Listed below are the mean nearest-neighbour distance, surface energy and work function of 8 films that contain tantalum, as calculated with r2SCAN using VASP.

```json
[
  {"crystal": "Ta2CN(11-20)", "crystal structure": "P3m1", "film": "8.1 Å", "mean nearest-neighbour distance (Å)": 2.01, "surface energy (J/m²)": 1.58, "work function (eV)": 4.167},
  {"crystal": "Ta2C(10-10)", "crystal structure": "CdI2 type", "film": "8.0 Å", "mean nearest-neighbour distance (Å)": 2.15, "surface energy (J/m²)": 3.84, "work function (eV)": 3.745},
  {"crystal": "TiTa2C3(001)", "crystal structure": "Immm", "film": "14.0 Å", "mean nearest-neighbour distance (Å)": 2.17, "surface energy (J/m²)": 3.82, "work function (eV)": 4.000},
  {"crystal": "TaAsP(100)", "crystal structure": "C2/m", "film": "4.0 Å", "mean nearest-neighbour distance (Å)": 2.51, "surface energy (J/m²)": 1.14, "work function (eV)": 5.227},
  {"crystal": "Ta2NbRu3(110)", "crystal structure": "P4/mmm", "film": "8.6 Å", "mean nearest-neighbour distance (Å)": 2.62, "surface energy (J/m²)": 2.39, "work function (eV)": 4.603},
  {"crystal": "Ta2W2Mo3(110)", "crystal structure": "C2/m", "film": "8.7 Å", "mean nearest-neighbour distance (Å)": 2.64, "surface energy (J/m²)": 3.42, "work function (eV)": 4.489},
  {"crystal": "TaW(010)", "crystal structure": "Cmme", "film": "4.6 Å", "mean nearest-neighbour distance (Å)": 2.66, "surface energy (J/m²)": 3.00, "work function (eV)": 4.702},
  {"crystal": "Ta2NbIr(110)", "crystal structure": "Heusler", "film": "6.8 Å", "mean nearest-neighbour distance (Å)": 2.72, "surface energy (J/m²)": 2.76, "work function (eV)": 4.570}
]
```

- The largest work function in the table is found for TaAsP(100), at 5.227 eV, and the smallest for Ta2C(10-10), at 3.745 eV.
- Where the work function is larger, the surface energy is mostly lower.
- Counter to this tendency, the surface energy of TaW(010) (3.00 J/m²) is higher than that of Ta2CN(11-20) (1.58 J/m²), even though the work function of TaW(010) is larger (4.702 eV vs 4.167 eV).
- When the crystals are divided according to whether they contain carbon, the mean work function is 3.971 eV for the 3 that do and 4.718 eV for those that do not.